For 10 crystals of four elements, the minimum direct gap and refractive index were calculated with r2SCAN+D3(BJ)-ATM using the unnamed plane-wave code. The results are collected in the following table. Prior to these calculations, all structures had been relaxed using r2SCAN. The mean atomic mass is not a product of the calculations. It is fixed by the chemical formula.

\begin{tabular}{lrrr}
\hline
crystal & minimum direct gap (eV) & mean atomic mass (u) & long-wavelength refractive index \\
\hline
BaCdSO (Cmcm) & 2.21 & 74 & 2.23 \\
BaZnSO (Cmcm) & 2.97 & 63 & 2.18 \\
AlGaIn2P4 (Cm) & 1.66 & 56 & 2.99 \\
Al2Ga2As3P (P-4m2) & 1.61 & 56 & 3.06 \\
BeAg2GeS4 (I-4) & 1.96 & 53 & 2.54 \\
MgHfIn2O6 (P-3m1) & 1.94 & 53 & 2.09 \\
NaZr2BiO6 (R3) & 3.73 & 51 & 2.18 \\
Sr2ZrTiO6 (I4/m) & 3.14 & 41 & 2.20 \\
CuCSN (P6\_3mc) & 2.67 & 30 & 2.14 \\
Al2SiGeO7 (Cm) & 4.55 & 24 & 1.73 \\
\hline
\end{tabular}

In most cases, a crystal with a larger minimum direct gap has a lower refractive index. The tendency does not hold for Sr2ZrTiO6 and MgHfIn2O6. Although the minimum direct gap of Sr2ZrTiO6 is larger (3.14 eV, compared with 1.94 eV), its refractive index of 2.20 is higher than the 2.09 of MgHfIn2O6.